## Table of density, transverse speed of sound and bulk modulus for crystals of space group Cm

Here we list density, transverse speed of sound and bulk modulus for 11 crystals of space group Cm. The calculations used r2SCAN and were run in the unnamed code. Mean atomic mass comes from the chemical formula, not from the calculations.

```
crystal         mean atomic mass (u)  density (g/cm³)  transverse speed of sound (km/s)  bulk modulus (GPa)
W2P3N                          79.10             9.03                             3.310               195.9
AlGa2Cd3Bi3Te3                126.12             6.23                             1.761                41.1
HgCdSe2                       117.74             6.70                             1.453                50.8
In4SbAsP2                      89.74             5.20                             2.344                57.1
B6AsN5                         17.48             4.10                             8.062               293.3
Si7Ge4C                        41.59             3.62                             4.280                94.6
SiGe2Sn                        73.01             4.92                             3.136                68.3
Sc3AlGaInN6                    35.87             5.53                             4.863               214.8
In6SbAs4P                      95.11             5.44                             2.260                56.2
TaAg3Pt                       139.93            13.89                             1.992               154.0
ZrTiPb2O6                      64.95             7.81                             2.263               116.9
```

In most cases, the mean atomic mass is lower where the transverse speed of sound is higher. This is a tendency, not a rule. Compare W2P3N and ZrTiPb2O6. W2P3N has the higher transverse speed of sound, 3.310 km/s against 2.263 km/s. But its mean atomic mass is higher, 79.10 u against 64.95 u. Likewise, TaAg3Pt has a higher transverse speed of sound than HgCdSe2, 1.992 km/s against 1.453 km/s, but a higher mean atomic mass, 139.93 u against 117.74 u. 3 crystals in the table contain nitrogen. Their mean transverse speed of sound is 5.412 km/s, against 2.436 km/s for the rest.